## Crystals with the Heusler structure that contain copper: density of states near the Fermi level, lattice parameter a and Fermi velocity

This table holds 7 crystals with the Heusler structure that contain copper. For each one it gives the density of states near the Fermi level, lattice parameter a and Fermi velocity, as calculated with LDA in CP2K.

| crystal | DOS within 0.2 eV of the Fermi level (states/eV per atom) | a (Å) | mean Fermi velocity (×10⁵ m/s) |
|---|---|---|---|
| ZrAlCu2 | 0.3 | 6.12 | 7.3 |
| ZrZnCu2 | 0.3 | 6.07 | 5.7 |
| TiAlCu2 | 0.4 | 5.90 | 5.0 |
| ScInCu2 | 0.4 | 6.26 | 6.1 |
| ZrInCu2 | 0.3 | 6.29 | 7.1 |
| TiInCu2 | 0.5 | 6.11 | 4.5 |
| YCu2Pb | 0.3 | 6.56 | 9.0 |

The lattice parameter a ranges from 5.90 Å for TiAlCu2 to 6.56 Å for YCu2Pb. The table shows a trend. When the lattice parameter a is larger, the Fermi velocity is mostly higher too. Among the departures from this tendency is ScInCu2. Its lattice parameter a of 6.26 Å exceeds the 6.12 Å of ZrAlCu2, whereas its Fermi velocity (6.1 ×10⁵ m/s) is lower than the 7.3 ×10⁵ m/s found for ZrAlCu2. ZrAlCu2 and TiInCu2 are close in lattice parameter a, with 6.12 Å and 6.11 Å. In Fermi velocity they are far apart, at 7.3 ×10⁵ m/s and 4.5 ×10⁵ m/s.